Crystals that contain cadmium: computed minimum direct gap, formation energy and density

For 13 crystals that contain cadmium, the minimum direct gap, formation energy and density given here come from revPBE+D3(BJ) calculations run in CP2K.

```
crystal     structure  minimum direct gap (eV)  formation energy (eV/atom)  density (g/cm³)
Cd4Te2SeS          Pm                    0.235                     -0.4078              5.6
Mg5Cd2O7       I4/mmm                    2.478                     -2.0919              5.0
CdSe         wurtzite                    0.749                     -0.5417              5.6
Cd3Hg2SeS4        R3m                    0.183                     -0.4951              6.0
MgCdS2         P4/mmm                    1.663                     -1.1851              4.5
CdS         NiAs type                    0.804                     -0.6769              6.0
CdS          wurtzite                    1.317                     -0.7212              4.8
Cd2HgSe2S       I-4m2                    0.235                     -0.4600              6.2
CdS         rock salt                    1.998                     -0.7358              6.1
Zn3CdF8          C2/m                    3.179                     -2.1392              4.9
Zn4CdSe4S        Imm2                    1.249                     -0.6573              5.2
Mg3CdF8          C2/m                    5.175                     -3.0631              3.7
Cd2As2O7         C2/m                    1.926                     -0.9838              5.2
```

In general, the density is higher where the formation energy is higher. Cd4Te2SeS and CdS (rock salt) go against this tendency: Cd4Te2SeS has the higher formation energy (-0.4078 eV/atom against -0.7358 eV/atom), yet its density is lower (5.6 g/cm³ against 6.1 g/cm³).